Table of calculated volume per atom and elastic constant C33 for crystals of two elements

For 9 crystals of two elements, the volume per atom and elastic constant C33 were calculated with WC using SIESTA. The results are collected in the following table.

```
crystal            volume per atom (Å³)  C33 (GPa)
Si3Sn (P-4m2)                     23.62        120
RuO2 (rutile)                     10.38        567
AuSn (NiAs type)                  23.01        148
HfN (WC type)                     11.77        676
Li3As (P6_3/mmc)                  16.15         92
NaGe2 (CdI2 type)                 23.76         34
MgS3 (P-42_1m)                    21.72         21
HfO2 (P4_2/mnm)                   12.41        489
NbP (I4_1md)                      15.71        275
```

No crystal in the table exceeds the elastic constant C33 of HfN, which is 676 GPa, and none falls below that of MgS3, which is 21 GPa. There is a general tendency for the elastic constant C33 to be lower in crystals with a larger volume per atom. The tendency does not hold for Si3Sn and MgS3: with 23.62 Å³ the volume per atom of Si3Sn is larger than the 21.72 Å³ of MgS3, while the elastic constant C33 of Si3Sn, 120 GPa, is higher than that of MgS3, 21 GPa.